# Formation energy, mean nearest-neighbour distance and lattice parameter c across a set of crystals of space group R-3c

For this report, 8 crystals of space group R-3c were studied. Their formation energy, mean nearest-neighbour distance and lattice parameter c, as calculated with r2SCAN+rVV10 in the unnamed code, are shown in the table.

\begin{tabular}{lrrr}
\hline
crystal & formation energy (eV/atom) & mean nearest-neighbour distance (Å) & c (Å) \\
\hline
In2S3 & -0.83 & 2.56 & 17.64 \\
Al2S3 & -1.30 & 2.37 & 16.33 \\
La2O3 & -3.68 & 2.39 & 15.45 \\
InBO3 & -2.34 & 1.53 & 15.42 \\
MgCO3 & -2.27 & 1.45 & 14.85 \\
GaBO3 & -2.40 & 1.50 & 14.13 \\
AlBO3 & -3.02 & 1.49 & 13.70 \\
LiOsO3 & -1.49 & 1.90 & 12.99 \\
\hline
\end{tabular}

There is a general tendency for the lattice parameter c and the mean nearest-neighbour distance to rise together, so a larger lattice parameter c usually comes with a larger mean nearest-neighbour distance. MgCO3 departs from this tendency: its lattice parameter c is larger than that of LiOsO3 (14.85 Å against 12.99 Å), yet its mean nearest-neighbour distance is smaller (1.45 Å against 1.90 Å). The series AlBO3 13.70 Å, GaBO3 14.13 Å, InBO3 15.42 Å changes only one element, which moves down a group of the periodic table. The lattice parameter c increases at each step.